The table lists net spin moment per atom, volume per atom and formation energy for 10 crystals of space group R3m, calculated with PBE in the unnamed plane-wave code.

| crystal | net moment per atom (μB) | volume per atom (Å³) | formation energy (eV/atom) |
|---|---|---|---|
| HfTi4Cr2N7 | 0.32 | 9.704 | -1.30 |
| GaInCuO4 | 0.14 | 12.027 | -1.30 |
| AlCo8W3 | 0.41 | 12.039 | -0.02 |
| Ta3AlCo8 | 0.28 | 12.465 | -0.24 |
| Co3Cu2Pt3 | 0.77 | 13.316 | 0.01 |
| Fe2Co3Pt3 | 1.49 | 13.327 | 0.01 |
| CrCd2FePt2 | 1.24 | 20.007 | 0.20 |
| MnHgSe2 | 1.25 | 27.997 | -0.29 |
| ErTlTeSe | 0.69 | 32.081 | -1.14 |
| GdTlTeSe | 1.75 | 32.976 | -1.23 |

As a rule, though not without exceptions, a crystal with a larger volume per atom also has a larger net spin moment per atom. Not every pair follows this. For ErTlTeSe the volume per atom is 32.081 Å³, for Fe2Co3Pt3 it is 13.327 Å³, yet the net spin moment per atom of ErTlTeSe, at 0.69 μB, is smaller than the 1.49 μB of Fe2Co3Pt3.